Change in volume per atom and distance to the site's neighbours for a set of point defects in crystals that contain manganese

We calculated the change in volume per atom and distance to the site's neighbours of 9 point defects in crystals that contain manganese with CHGNet 0.3.0 in the chgnet package and give the results in the table.

| crystal | crystal structure | defect | change in volume (%) | mean distance to neighbours (Å) |
|---|---|---|---|---|
| Mn | fcc | 12.5% Mo | 6.16 | 2.522 |
| Mn2P | P-62m | Sb-doped, cell of 27 atoms | 3.96 | 2.554 |
| MnCoGe2 | P6/mmm | Ir-doped, cell of 36 atoms | 1.75 | 2.591 |
| Mn3O4 | I4_1/amd | Cd-doped, cell of 28 atoms | 1.50 | 2.181 |
| TiMn2 | P6_3/mmc | 12.5% Cr | 0.96 | 2.409 |
| Mn2FeCo3Ni6 | Pmm2 | 16.7% Li | 0.74 | 2.518 |
| Mn3AlC | Pm-3m | 12.5% B | 0.60 | 1.930 |
| VMnCuO4 | Cmcm | Ti-doped, cell of 28 atoms | -0.13 | 1.844 |
| ZrMnF6 | Fm-3m | Sc-doped, cell of 32 atoms | -2.51 | 2.057 |

The change in volume per atom and the distance to the site's neighbours tend to go together. A larger change in volume per atom usually comes with a larger distance to the site's neighbours. Compare Mn with 12.5% Mo and Ir-doped MnCoGe2: the change in volume per atom is 6.16 % for Mn with 12.5% Mo and 1.75 % for Ir-doped MnCoGe2, while the distance to the site's neighbours is 2.522 Å and 2.591 Å. So here the larger change in volume per atom goes with the smaller distance to the site's neighbours. The change in volume per atom is largest for Mn with 12.5% Mo (6.16 %) and smallest for Sc-doped ZrMnF6 (-2.51 %).